Results for crystals that contain iodine: density, mean nearest-neighbour distance, band gap and formation energy

Each of the 8 crystals that contain iodine in the table has been treated with r2SCAN+rVV10 in VASP, and the density, mean nearest-neighbour distance, band gap and formation energy given there are the results of these calculations.

| crystal | structure | density (g/cm³) | mean nearest-neighbour distance (Å) | band gap (eV) | formation energy (eV/atom) |
|---|---|---|---|---|---|
| H2SeC6S2I2 | P-1 | 3.440 | 1.50 | 0.000 | 0.218 |
| Ag2PbBiI | P3m1 | 8.193 | 2.93 | 0.425 | -0.070 |
| Ga2TeI2O | Pmm2 | 5.884 | 2.54 | 0.000 | -0.652 |
| ScPbPI2 | P-6m2 | 4.529 | 2.95 | 1.034 | -0.714 |
| LaPbPI2 | P-6m2 | 4.560 | 3.10 | 0.156 | -0.750 |
| TlI | P6_3/mmc | 5.223 | 3.42 | 3.106 | -0.799 |
| TlI | CsCl type | 7.448 | 3.63 | 1.905 | -0.914 |
| Mg3ICl5 | P31m | 2.802 | 2.53 | 5.421 | -2.068 |

Broadly speaking, formation energy and band gap move in opposite directions: the crystals whose formation energy is higher mostly show a smaller band gap. A comparison of Ag2PbBiI with Ga2TeI2O runs the other way. With -0.070 eV/atom against -0.652 eV/atom, the formation energy of Ag2PbBiI is higher, while its band gap, 0.425 eV against 0.000 eV, is larger.